Calculated volume per atom, density and formation energy of crystals of space group Cm

Using MACE 0.3.16 at the MACE-MPA-0 level, I obtained the volume per atom, density and formation energy for 11 crystals of space group Cm, as tabulated below. Unlike the other columns, the mean atomic mass requires no calculation and is derived from the formula alone.

```
crystal      mean atomic mass (u)  volume per atom (Å³)  density (g/cm³)  formation energy (eV/atom)
In2Te2S                     103.4                  34.0              5.0                       -0.38
Ge2Sn2Te3Se                 105.6                  29.7              5.9                       -0.23
GaInBSb3                     93.4                  27.3              5.7                        0.18
Al6Sb3As2P                   59.0                  25.8              3.8                       -0.30
Si5Ge2Sn                     50.5                  22.8              3.7                        0.07
CdSiGe2S5                    49.6                  21.9              3.8                       -0.28
GaB5Sb5As                    67.3                  19.3              5.8                        0.32
Sc2TiSnO7                    33.5                  14.1              3.9                       -3.00
Mg2CdO3                      34.8                  13.6              4.3                       -2.20
MgZn3O4                      35.6                  12.3              4.8                       -1.87
GeB12C2                      15.1                   8.0              3.1                       -0.01
```

In terms of volume per atom, In2Te2S (34.0 Å³) and GeB12C2 (8.0 Å³) mark the two ends of the set. I observe a tendency for the mean atomic mass to increase along with the volume per atom, with some exceptions. An exception: Si5Ge2Sn has a larger volume per atom than GaB5Sb5As (22.8 Å³ against 19.3 Å³), yet its mean atomic mass of 50.5 u is lower than the 67.3 u of GaB5Sb5As. The mean volume per atom is 13.3 Å³ for the 3 crystals that contain oxygen and 23.6 Å³ for those that do not.